# Electron affinity and band gap of films that contain oxygen

We start from a table of 10 films that contain oxygen. The columns give the electron affinity and band gap, which were obtained from r2SCAN+D3(BJ) calculations run in the unnamed code. Before these calculations, the crystal structures had been relaxed with r2SCAN.

| crystal | crystal structure | film | electron affinity (eV) | band gap (eV) |
|---|---|---|---|---|
| La3LuO6(010) | Cm | 3.8 Å | 1.125 | 3.20 |
| CdSnO3(11-20) | R-3 | 11.0 Å | 5.433 | 1.61 |
| KSbO3(10-11) | R-3 | 9.1 Å | 1.732 | 3.18 |
| Sr2GaSbO6(100) | I4/m | 5.5 Å | 2.930 | 2.51 |
| Zn2CuAs2O8(001) | P-1 | 6.3 Å | 6.158 | 1.68 |
| SrBiClO2(100) | Cmcm | 8.5 Å | 3.933 | 2.05 |
| Sr2HfSiO6(110) | Fm-3m | 10.9 Å | 3.547 | 1.75 |
| WSnO4(110) | I4_1md | 4.8 Å | 2.744 | 3.77 |
| Al2Ga2GeO8(001) | C2/m | 15.2 Å | 4.843 | 2.15 |
| Ga2O3(001) | C2/m | 16.9 Å | 5.313 | 1.75 |

If we sort by band gap, WSnO4(110) comes out on top with 3.77 eV and CdSnO3(11-20) ends up last with 1.61 eV. Here the two properties run against each other: where the band gap is larger, the electron affinity is usually smaller. An exception appears with Al2Ga2GeO8(001) and Sr2HfSiO6(110). Although Al2Ga2GeO8(001) has the larger band gap (2.15 eV against 1.75 eV), its electron affinity of 4.843 eV is larger than the 3.547 eV of Sr2HfSiO6(110).